**Crystals of space group R3m: calculated volume per atom, effective hole mass and effective electron mass**

Using VASP with PBE, the volume per atom, effective hole mass and effective electron mass were calculated for 9 crystals of space group R3m, and the table below presents them side by side.

\begin{tabular}{lrrr}
\hline
crystal & volume per atom (Å³) & hole mass (mₑ) & electron mass (mₑ) \\
\hline
Al3InSb3As & 29.9 & 0.1 & 0.14 \\
Mg5SeS4 & 23.8 & 0.7 & 0.25 \\
Ga4As3P & 23.0 & 0.1 & 0.03 \\
NaCrSeS & 19.6 & 2.6 & 0.44 \\
MgZn2Cd2Te5 & 33.2 & 0.2 & 0.08 \\
Ti2AlPt2P & 17.4 & 0.9 & 0.56 \\
MgZn3SeS3 & 21.7 & 0.4 & 0.17 \\
HfTiPb2O6 & 13.6 & 0.7 & 1.36 \\
Sc3GaInN5 & 11.5 & 0.6 & 0.54 \\
\hline
\end{tabular}

Grouping the table in two, the 3 crystals that contain selenium reach a mean effective hole mass of 1.2 mₑ, and the other crystals one of 0.4 mₑ. Crystals with a larger effective electron mass tend to have a larger effective hole mass as well, although this is a tendency rather than a strict rule. HfTiPb2O6 and NaCrSeS run against this tendency. HfTiPb2O6 has the larger effective electron mass (1.36 mₑ against 0.44 mₑ), while its effective hole mass of 0.7 mₑ is smaller than the 2.6 mₑ of NaCrSeS.